### Band gap, birefringence and effective electron mass of crystals that contain nitrogen

Below are 10 crystals that contain nitrogen with their band gap, birefringence and effective electron mass, calculated with r2SCAN using the unnamed code. The geometries used here had been relaxed with PBEsol first. The mean atomic mass comes straight from the formula, not from the calculations.

```
crystal   structure  mean atomic mass (u)  band gap (eV)  birefringence, extraordinary less ordinary index  electron mass (mₑ)
Si3N4          P31c                    20          5.308                                           −0.0125                 0.7
B6PN5          P31m                    14          3.997                                            0.0408                 0.4
Hf3Si3N8         R3                    52          3.221                                           −0.0652                 1.0
GaAlN2         P3m1                    31          3.214                                            0.0320                 0.3
MgGeN2         R-3m                    31          3.009                                           −0.1962                 0.4
Zr3Si3N8         R3                    34          2.904                                           −0.0532                 1.1
Hf3Si3N8        P-6                    52          2.788                                            0.0572                 0.4
ZrSi2N4         R3m                    29          2.581                                            0.2426                 0.9
Zr3Si3N8        P-6                    34          2.524                                            0.0741                 0.5
GaInC3N6        R3c                    28          2.478                                            0.6252                 0.9
```

Ordering the crystals by rising band gap puts them roughly in order of falling birefringence. Compare Si3N4 and MgGeN2. The band gap is 5.308 eV for Si3N4 and 3.009 eV for MgGeN2, so Si3N4 has the larger band gap. Still, its birefringence of -0.0125 is higher than the -0.1962 of MgGeN2.